### The formation energy and lattice parameter c of crystals of the WC type

This table brings together 10 crystals of the WC type and their formation energy and lattice parameter c. The numbers come from MACE-MPA-0 calculations run in MACE.

| crystal | formation energy (eV/atom) | c (Å) |
|---|---|---|
| SnSb | 0.1455 | 5.577 |
| LuY | 0.0078 | 5.592 |
| IrRu | -0.0303 | 4.360 |
| AlCu | -0.1444 | 4.058 |
| TiTe | -0.6032 | 3.704 |
| HfTe | -0.6332 | 3.838 |
| VS | -0.8099 | 3.050 |
| ZrTe | -0.8841 | 3.865 |
| ZrN | -1.3721 | 2.910 |
| TiS | -1.4375 | 3.260 |

The lattice parameter c ranges from 2.910 Å for ZrN up to 5.592 Å for LuY. As a rule of thumb, the lattice parameter c tends to be larger where the formation energy is higher. There are exceptions. TiTe goes against this: its formation energy is higher than that of ZrTe (-0.6032 eV/atom against -0.8841 eV/atom), yet its lattice parameter c is smaller (3.704 Å against 3.865 Å). With only one element changing down its group, the lattice parameter c wanders up and down: TiTe 3.704 Å, ZrTe 3.865 Å, HfTe 3.838 Å.